For 12 crystals of three elements, the Fermi velocity and density of states near the Fermi level were calculated with rVV10 using VASP 6.6.1. The results are given in the table. Prior to these calculations, the crystal structures were relaxed with PBE. Unlike the other columns, the mean atomic mass was derived from the formula.

```json
[
  {"crystal": "HgSbO2", "structure": "R-3m", "mean Fermi velocity (×10⁵ m/s)": 2.5, "DOS within 0.2 eV of the Fermi level (states/eV per atom)": 0.6, "mean atomic mass (u)": 88.6},
  {"crystal": "CoNiSn2", "structure": "Pmm2", "mean Fermi velocity (×10⁵ m/s)": 3.1, "DOS within 0.2 eV of the Fermi level (states/eV per atom)": 0.6, "mean atomic mass (u)": 88.8},
  {"crystal": "Ti2AlGa", "structure": "P4/mmm", "mean Fermi velocity (×10⁵ m/s)": 3.5, "DOS within 0.2 eV of the Fermi level (states/eV per atom)": 0.8, "mean atomic mass (u)": 48.1},
  {"crystal": "Hf2NiRu", "structure": "Heusler", "mean Fermi velocity (×10⁵ m/s)": 3.8, "DOS within 0.2 eV of the Fermi level (states/eV per atom)": 0.8, "mean atomic mass (u)": 129.2},
  {"crystal": "TiTaC2", "structure": "R3m", "mean Fermi velocity (×10⁵ m/s)": 4.8, "DOS within 0.2 eV of the Fermi level (states/eV per atom)": 0.4, "mean atomic mass (u)": 63.2},
  {"crystal": "HfTaC2", "structure": "R3m", "mean Fermi velocity (×10⁵ m/s)": 5.1, "DOS within 0.2 eV of the Fermi level (states/eV per atom)": 0.4, "mean atomic mass (u)": 95.9},
  {"crystal": "TaVC2", "structure": "P4/mmm", "mean Fermi velocity (×10⁵ m/s)": 5.1, "DOS within 0.2 eV of the Fermi level (states/eV per atom)": 0.5, "mean atomic mass (u)": 64.0},
  {"crystal": "HgSbS2", "structure": "R-3m", "mean Fermi velocity (×10⁵ m/s)": 6.1, "DOS within 0.2 eV of the Fermi level (states/eV per atom)": 0.5, "mean atomic mass (u)": 96.6},
  {"crystal": "HgSbSe2", "structure": "R-3m", "mean Fermi velocity (×10⁵ m/s)": 6.7, "DOS within 0.2 eV of the Fermi level (states/eV per atom)": 0.5, "mean atomic mass (u)": 120.1},
  {"crystal": "ZrTiN2", "structure": "P4/mmm", "mean Fermi velocity (×10⁵ m/s)": 6.9, "DOS within 0.2 eV of the Fermi level (states/eV per atom)": 0.4, "mean atomic mass (u)": 41.8},
  {"crystal": "YHfRu2", "structure": "P4/mmm", "mean Fermi velocity (×10⁵ m/s)": 6.9, "DOS within 0.2 eV of the Fermi level (states/eV per atom)": 0.4, "mean atomic mass (u)": 117.4},
  {"crystal": "Zn2PdPt", "structure": "P4/mmm", "mean Fermi velocity (×10⁵ m/s)": 7.8, "DOS within 0.2 eV of the Fermi level (states/eV per atom)": 0.3, "mean atomic mass (u)": 108.1}
]
```

The highest Fermi velocity in the table is found for Zn2PdPt, with 7.8 ×10⁵ m/s. The lowest Fermi velocity is that of HgSbO2, with 2.5 ×10⁵ m/s. For most pairs of crystals in the table, the one with the higher Fermi velocity has the lower density of states near the Fermi level.

Compared with TiTaC2, HgSbSe2 has a higher Fermi velocity (6.7 ×10⁵ m/s against 4.8 ×10⁵ m/s) and nevertheless a higher density of states near the Fermi level (0.5 states/eV per atom against 0.4 states/eV per atom). Likewise, the Fermi velocity of Ti2AlGa (3.5 ×10⁵ m/s) is higher than that of HgSbO2 (2.5 ×10⁵ m/s), while the density of states near the Fermi level of Ti2AlGa (0.8 states/eV per atom) is higher than that of HgSbO2 (0.6 states/eV per atom). Along HgSbO2 2.5 ×10⁵ m/s, HgSbS2 6.1 ×10⁵ m/s, HgSbSe2 6.7 ×10⁵ m/s, where only one element changes, going down its group, the Fermi velocity increases monotonically.